**Computed c-axis Drude plasma energy and c-axis product of resistivity and mean free path for crystals of two elements**

For 12 crystals of two elements, the c-axis Drude plasma energy and c-axis product of resistivity and mean free path were calculated with PBEsol in SIESTA and are given below.

```
crystal  structure  c-axis Drude plasma energy (eV)  c-axis product of resistivity and mean free path (×10⁻¹⁶ Ω m²)
NiRh        P4/mmm                             7.02                                                           4.283
NiTe2    CdI2 type                             5.02                                                          12.859
Ta2C     CdI2 type                             3.79                                                          20.841
ScC2        P6/mmm                             8.01                                                           5.530
CuAu        P4/mmm                             8.56                                                           8.643
SiSn         I-4m2                             9.26                                                           7.904
CuRh          R-3m                             5.95                                                           5.420
MgAu        P4/nmm                             7.37                                                          10.493
Ag2F     CdI2 type                             2.61                                                          70.660
ScB2        P6/mmm                             5.42                                                          10.857
GaAu        P4/nmm                             6.78                                                          11.986
MoP        WC type                             6.15                                                           8.902
```

The highest c-axis Drude plasma energy belongs to SiSn and the lowest c-axis Drude plasma energy to Ag2F. Crystals with a higher c-axis Drude plasma energy tend to have a smaller c-axis product of resistivity and mean free path. MgAu and CuRh do not follow this: MgAu has the higher c-axis Drude plasma energy (7.37 eV against 5.95 eV), but its c-axis product of resistivity and mean free path is larger (10.493 ×10⁻¹⁶ Ω m² against 5.420 ×10⁻¹⁶ Ω m²).